For 12 crystals of three elements, the bulk modulus and shear modulus were calculated in SevenNet with SevenNet-0. The results are tabulated here.

| crystal | structure | bulk modulus (GPa) | shear modulus (GPa) |
|---|---|---|---|
| HfTiN2 | P4/mmm | 284.0 | 115.1 |
| TiV3O8 | P2/m | 222.7 | 65.4 |
| Ca6ZrO8 | Fm-3m | 97.9 | 58.9 |
| NbFe6Si6 | P6/mmm | 198.8 | 55.9 |
| TaSeO | Cmmm | 144.5 | 49.0 |
| Si6GeC3 | Cm | 108.5 | 44.8 |
| KMgF3 | cubic perovskite | 68.9 | 43.2 |
| Al6CoNi2 | P-3m1 | 130.2 | 42.9 |
| Pb3Se2S | P-3m1 | 44.1 | 20.1 |
| In5Ni4Cu | P4/m | 122.4 | 13.2 |
| CaAuAs | P6_3/mmc | 57.0 | 12.6 |
| Li2MgAg | Pmmm | 29.7 | 10.0 |

Range of the bulk modulus: from 29.7 GPa for Li2MgAg to 284.0 GPa for HfTiN2. A higher bulk modulus mostly goes with a higher shear modulus in this table. One case against the trend: for Al6CoNi2 the bulk modulus is 130.2 GPa and the shear modulus is 42.9 GPa, for Ca6ZrO8 the bulk modulus is 97.9 GPa and the shear modulus is 58.9 GPa. The higher bulk modulus here comes with the lower shear modulus. In5Ni4Cu and KMgF3 also go against the tendency. The bulk modulus of In5Ni4Cu is higher (122.4 GPa vs. 68.9 GPa), but its shear modulus (13.2 GPa) is lower than that of KMgF3 (43.2 GPa).